## Gap between filled and empty levels and defect formation energy for a set of sulfur vacancies in crystals that contain sulfur

Here we look at 12 sulfur vacancies in crystals that contain sulfur. Their gap between filled and empty levels and defect formation energy were calculated in GPAW with PBEsol, and the table below shows the results.

| crystal | crystal structure | defect | gap between filled and empty levels (eV) | defect formation energy (eV) |
|---|---|---|---|---|
| ZnCo2S4 | spinel | S vacancy, cell of 27 atoms | 0.25 | 2.5 |
| CdPb2SeS2 | P3m1 | S vacancy (next to 6 Pb), cell of 23 atoms | 0.35 | 2.0 |
| CdHgS2 | P3m1 | S vacancy (site 5 of 6), cell of 35 atoms | 0.43 | 2.2 |
| Ge2SeS | – | S vacancy, sheet, cell of 35 atoms | 0.57 | 2.2 |
| ZnIn2S4 | spinel | S vacancy, cell of 27 atoms | 0.59 | 2.7 |
| Mo3Te2S4 | – | S vacancy (site 1 of 4), sheet, cell of 26 atoms | 0.87 | 2.8 |
| CdHgSeS | Pmm2 | S vacancy, cell of 31 atoms | 0.90 | 1.9 |
| MoSeS | – | S vacancy, sheet, cell of 35 atoms | 1.03 | 3.1 |
| Zn2CdHgS4 | P3m1 | S vacancy (next to 4 Zn), cell of 31 atoms | 1.04 | 3.7 |
| Na6LiAgS4 | C2/m | S vacancy (next to 1 Ag), cell of 23 atoms | 1.28 | 3.4 |
| Cd2SeS | P-4m2 | S vacancy, cell of 31 atoms | 1.44 | 2.9 |
| MgZn2S3 | R3m | S vacancy (next to 4 Zn), cell of 23 atoms | 1.66 | 3.8 |

The defect formation energy ranges from 1.9 eV for the S vacancy in CdHgSeS up to 3.8 eV for the S vacancy in MgZn2S3. As a rule, though not without exceptions, the crystals whose gap between filled and empty levels is larger are also those whose defect formation energy is higher. Contrary to this tendency, the S vacancy in CdHgSeS has a larger gap between filled and empty levels than the S vacancy in ZnCo2S4 (0.90 eV against 0.25 eV), while its defect formation energy is lower (1.9 eV against 2.5 eV). All defects here are neutral, and their energies refer to atoms exchanged with the pure elements.